Calculated mean nearest-neighbour distance, formation energy and c-axis phonon-limited resistivity at 300 K for 9 crystals that contain nitrogen follow. Method: r2SCAN, program: unnamed code.

```
crystal     structure  mean nearest-neighbour distance (Å)  formation energy (eV/atom)  c-axis phonon-limited resistivity at 300 K (μΩ cm)
Ti3NbAl2N2       P3m1                               2.2741                      -1.187                                               73.87
ZrHf2WN4         P3m1                               2.2030                      -1.367                                               73.06
TiW2N3          P-6m2                               2.1520                      -0.821                                               60.78
HfTaVN3           P-6                               2.0999                      -1.271                                               42.85
TiNbCN            R3m                               2.1597                      -1.251                                               33.80
TaNbVN3           P-6                               2.0577                      -1.246                                               27.88
TaMo2CN2        P-6m2                               2.1932                      -0.702                                               15.14
TaNbN2            P-6                               2.0900                      -1.353                                               14.90
V3MoN4          P-6m2                               2.0791                      -1.147                                                8.74
```

Mean nearest-neighbour distance and c-axis phonon-limited resistivity at 300 K tend to rise together: where mean nearest-neighbour distance is larger, c-axis phonon-limited resistivity at 300 K is usually higher. Compare TaMo2CN2 and HfTaVN3: mean nearest-neighbour distance is 2.1932 Å and 2.0999 Å, c-axis phonon-limited resistivity at 300 K is 15.14 μΩ cm and 42.85 μΩ cm. So TaMo2CN2 has the larger mean nearest-neighbour distance but the lower c-axis phonon-limited resistivity at 300 K. Ti3NbAl2N2 has the highest c-axis phonon-limited resistivity at 300 K, 73.87 μΩ cm. V3MoN4 has the lowest, 8.74 μΩ cm. Compare TiW2N3 and TiNbCN: mean nearest-neighbour distance nearly equal at 2.1520 Å and 2.1597 Å, c-axis phonon-limited resistivity at 300 K well apart at 60.78 μΩ cm and 33.80 μΩ cm. Mean c-axis phonon-limited resistivity at 300 K: 56.15 μΩ cm for the 3 crystals that contain titanium, 30.43 μΩ cm for the rest.